# Computed shear modulus, formation energy and effective electron mass for a set of crystals that contain aluminium

For each of 10 crystals that contain aluminium, the workflow calculated the shear modulus, formation energy and effective electron mass with PBEsol, using the unnamed plane-wave code. The results are collected in the following table.

| crystal | shear modulus (GPa) | formation energy (eV/atom) | electron mass (mₑ) |
|---|---|---|---|
| AlGa3SbAs3 (Pmm2) | 39 | -0.275 | 0.039 |
| AlIn3S6 (R3) | 30 | -0.709 | 0.105 |
| AlGa3In2N6 (P1) | 88 | -0.527 | 0.145 |
| Al2GaN3 (Cmc2_1) | 115 | -1.175 | 0.274 |
| Al2Cu2S3O (Pm) | 36 | -0.990 | 0.289 |
| Sc3AlGa2N6 (C2/m) | 139 | -1.194 | 0.308 |
| Li2AlInSeS3 (P1) | 18 | -1.079 | 0.325 |
| LiAlS2 (I-42d) | 21 | -1.292 | 0.427 |
| ScAlO3 (cubic perovskite) | 138 | -2.941 | 0.592 |
| NbAlO4 (Pbcn) | 116 | -2.875 | 0.974 |

Among all entries, NbAlO4 shows the largest effective electron mass and AlGa3SbAs3 the smallest effective electron mass, with values of 0.974 mₑ and 0.039 mₑ respectively. The two properties tend to move in opposite directions: where the formation energy is higher, the effective electron mass is usually smaller. The tendency does not hold for AlGa3In2N6 and AlIn3S6. Here the crystal with the higher formation energy is AlGa3In2N6 (-0.527 eV/atom against -0.709 eV/atom), but the effective electron mass of AlGa3In2N6 (0.145 mₑ) is larger than that of AlIn3S6 (0.105 mₑ). A mean effective electron mass of 0.618 mₑ is found for the 3 crystals that contain oxygen, and one of 0.232 mₑ for the remaining crystals.